### Films with (001) faces, with calculated work function and mean nearest-neighbour distance

Each row holds one of 13 films with (001) faces. The columns give the work function and mean nearest-neighbour distance, calculated with PBEsol in Quantum ESPRESSO.

\begin{tabular}{lrrrr}
\hline
crystal & crystal structure & film & work function (eV) & mean nearest-neighbour distance (Å) \\
\hline
PdF2(001) & rutile & 3.5 Å & 5.475 & 1.9290 \\
CrF2(001) & P2\_1/c & 4.7 Å & 4.864 & 1.9595 \\
Zr2Ti3N5(001) & C2/m & 14.6 Å & 2.267 & 2.0734 \\
Zr4HfN5(001) & I4/m & 6.8 Å & 2.278 & 2.2004 \\
NiSi(001) & – & 8 Å, Ni at the surface & 4.444 & 2.2532 \\
ScC(001) & rock salt & 18.5 Å & 4.263 & 2.2908 \\
Al2Cu3(001) & C2/m & 4.2 Å & 4.505 & 2.4488 \\
Si13Pb2(001) & – & 10 Å, Pb at the surface & 3.740 & 2.4889 \\
Pt2Mo(001) & – & 12 Å, Pt at the surface & 5.570 & 2.6957 \\
Pd(001) & fcc & 9.7 Å & 5.221 & 2.7266 \\
TaNb2(001) & – & 10 Å, Ta at the surface & 3.802 & 2.7563 \\
NbAl2(001) & – & 12 Å, Nb at the surface & 5.067 & 2.8100 \\
Y(001) & fcc & 7.5 Å & 2.932 & 3.4272 \\
\hline
\end{tabular}

Among these crystals, the work function is largest for Pt2Mo(001) (5.570 eV). It is smallest for Zr2Ti3N5(001) (2.267 eV). No clear link between the mean nearest-neighbour distance and the work function appears in these data.